The table lists volume per atom and transverse speed of sound for 15 crystals of three elements, calculated with SevenNet-l3i5 in SevenNet.

| crystal | structure | volume per atom (Å³) | transverse speed of sound (km/s) |
|---|---|---|---|
| NaEuTl2 | P4/mmm | 29.9 | 1.038 |
| Ag3AuSn4 | Cmce | 23.8 | 1.060 |
| Hg4SeS3 | C2/m | 22.5 | 1.278 |
| ZnCoTe2 | P-3m1 | 20.1 | 1.751 |
| MnCd4S5 | P3m1 | 25.4 | 1.807 |
| GeSnSe2 | P4/mmm | 25.5 | 2.237 |
| SrLiAl | P6_3/mmc | 28.3 | 2.312 |
| Y3ScS4 | Pm-3m | 20.4 | 2.615 |
| LiAlSi | P4/nmm | 18.0 | 2.878 |
| Hf2NbO6 | P-3m1 | 10.8 | 3.221 |
| Hf3C2N | I4/mmm | 12.3 | 3.478 |
| TaNbC2 | Pmmn | 11.4 | 3.852 |
| Sc2Sn2O7 | Fd-3m | 12.1 | 3.862 |
| ZrTiSi2 | Pmc2_1 | 16.6 | 3.939 |
| HfSi4C5 | I-4 | 11.3 | 4.200 |

In most pairs of crystals, the one with the higher transverse speed of sound has the smaller volume per atom. A departure from this pattern is seen for SrLiAl and Hg4SeS3. Their transverse speeds of sound are 2.312 km/s and 1.278 km/s, so SrLiAl has the higher transverse speed of sound, but the volumes per atom are 28.3 Å³ and 22.5 Å³, so the volume per atom of SrLiAl is larger. The highest transverse speed of sound in the table belongs to HfSi4C5 (4.200 km/s), the lowest to NaEuTl2 (1.038 km/s).